For 12 crystals that contain carbon I ran optB88-vdW calculations in VASP 6.6.1. The table shows the resulting Fermi velocity, mean nearest-neighbour distance and formation energy.

\begin{tabular}{lrrrr}
\hline
crystal & structure & mean Fermi velocity (×10⁵ m/s) & mean nearest-neighbour distance (Å) & formation energy (eV/atom) \\
\hline
Hf2PC & R-3m & 6.784 & 2.4156 & -1.1659 \\
HfTaC2 & R-3m & 7.248 & 2.2654 & -0.9394 \\
V2CN & P-6m2 & 3.887 & 1.9771 & -0.8393 \\
Hf2BC & R-3m & 5.792 & 2.3480 & -0.7824 \\
TaNbC2 & R-3m & 6.974 & 2.2406 & -0.6415 \\
TaVC2 & R-3m & 4.646 & 2.1542 & -0.5851 \\
TiMoC & P3m1 & 2.060 & 2.1219 & -0.5154 \\
TiWC & P3m1 & 2.179 & 2.1243 & -0.5118 \\
TiCrC & P3m1 & 1.696 & 2.0288 & -0.3936 \\
HfAlC2 & R-3m & 4.458 & 2.2327 & -0.2591 \\
TaC & zinc blende & 6.752 & 2.0936 & -0.1871 \\
NbSiC2 & P3m1 & 2.754 & 1.9659 & 0.0642 \\
\hline
\end{tabular}

Hf2PC has the largest mean nearest-neighbour distance in the table at 2.4156 Å, and NbSiC2 has the smallest mean nearest-neighbour distance at 1.9659 Å. As a rough trend, the entries with a larger mean nearest-neighbour distance also have a higher Fermi velocity. I'd point to TiMoC and V2CN as one exception. The mean nearest-neighbour distance is 2.1219 Å for TiMoC and 1.9771 Å for V2CN, while the Fermi velocity is 2.060 ×10⁵ m/s for TiMoC and 3.887 ×10⁵ m/s for V2CN, so the Fermi velocity of TiMoC is lower despite its larger mean nearest-neighbour distance. The mean nearest-neighbour distance of TaNbC2 (2.2406 Å) is very close to that of HfAlC2 (2.2327 Å). Their Fermi velocity is not: I get 6.974 ×10⁵ m/s and 4.458 ×10⁵ m/s. In the series TiCrC 2.0288 Å, TiMoC 2.1219 Å, TiWC 2.1243 Å, where only one element changes down a group, the mean nearest-neighbour distance increases each time.